For 10 sheets that contain selenium, the work function and density of states near the Fermi level were calculated with r2SCAN+rVV10. The calculations were performed with VASP, and the results are collected in the table. The geometries were not relaxed in these calculations but had been optimized earlier with PBE+D3(BJ).

| crystal | form | work function (eV) | DOS within 0.2 eV of the Fermi level (states/eV per atom) |
|---|---|---|---|
| ReSeS | 4 layers | 4.363 | 0.62 |
| NbSe2 | 4 layers | 5.109 | 0.56 |
| HfTaSe4 | 3 layers | 4.917 | 0.35 |
| HfVSe4 | single layer | 5.677 | 0.29 |
| Zr3TaSe8 | 2 layers | 5.168 | 0.29 |
| HfTiTe2Se2 | single layer | 5.016 | 0.24 |
| TiSe2 | 2 layers | 5.488 | 0.23 |
| TiSnSe2S2 | 2 layers | 6.138 | 0.18 |
| TaSn3Se8 | 2 layers | 5.378 | 0.15 |
| TiSn2Se6 | 2 layers | 5.850 | 0.15 |

When the crystals are divided according to whether they contain tin, the mean density of states near the Fermi level is 0.16 states/eV per atom for the 3 that do and 0.37 states/eV per atom for those that do not. Where the density of states near the Fermi level is higher, the work function is mostly smaller. Counter to this tendency, the work function of HfVSe4 (5.677 eV) is larger than that of TaSn3Se8 (5.378 eV), even though the density of states near the Fermi level of HfVSe4 is higher (0.29 states/eV per atom vs 0.15 states/eV per atom).